Calculated lattice parameter a and density of 8 crystals of space group P6_3/mcm (PBE+D3(BJ), CP2K). Mean atomic masses follow from the formulas, not from the calculations.

```
crystal  mean atomic mass (u)  a (Å)  density (g/cm³)
La5Pb3                 164.52  9.560              7.9
La5Sn3                 131.33  9.500              6.5
La5Sb3                 132.48  9.498              6.8
La5Ge3                 114.05  9.013              6.3
Ba3Ge                  121.16  8.243              3.6
Ba3Si                  110.02  8.197              3.3
Ba3B                   105.70  7.801              3.7
Ba3C                   106.00  7.575              3.9
```

On the whole, the mean atomic mass is higher where the lattice parameter a is larger. The trend does not hold for La5Sn3 and La5Sb3. La5Sn3 has the larger lattice parameter a, 9.500 Å against 9.498 Å, but its mean atomic mass is lower, 131.33 u against 132.48 u. The 4 crystals that contain lanthanum have a mean lattice parameter a of 9.393 Å, the others one of 7.954 Å. The lattice parameter a ranges from 7.575 Å for Ba3C to 9.560 Å for La5Pb3. With only one element changing down its group, the lattice parameter a increases throughout: Ba3C 7.575 Å, Ba3Si 8.197 Å, Ba3Ge 8.243 Å.